The following table gives the volume per atom, maximum zone-centre phonon frequency without LO shift and longitudinal speed of sound of 8 crystals that contain iron. Every value in it was calculated with MACE-MPA-0 in MACE 0.3.16.

```
crystal             volume per atom (Å³)  max. phonon at Γ, no LO shift (cm⁻¹)  longitudinal speed of sound (km/s)
FePdB2 (Imma)                       9.21                                 592.1                                5.72
FeCoB (Ima2)                        8.79                                 509.6                                7.46
Fe3Co2Ni7 (Pmm2)                   11.19                                 261.8                                6.18
Fe3Co2Ni (P2/m)                    11.70                                 254.7                                6.03
CrFeNiCu (P4mm)                    11.54                                 253.3                                5.55
FeCoNiPd (Pmmm)                    12.53                                 234.9                                5.71
Fe5Pt2Os (Cmmm)                    13.25                                 210.6                                4.71
FePt3 (Cu3Au type)                 14.96                                 183.7                                4.62
```

As a rough rule, the higher the maximum zone-centre phonon frequency without LO shift, the smaller the volume per atom, with some exceptions. I would point to FePdB2 and FeCoB as a case that goes against this. Although FePdB2 has the higher maximum zone-centre phonon frequency without LO shift (592.1 cm⁻¹, compared with 509.6 cm⁻¹), its volume per atom (9.21 Å³) is larger than that of FeCoB (8.79 Å³). If we sort the table by maximum zone-centre phonon frequency without LO shift, FePt3 comes at one end with 183.7 cm⁻¹ and FePdB2 at the other with 592.1 cm⁻¹.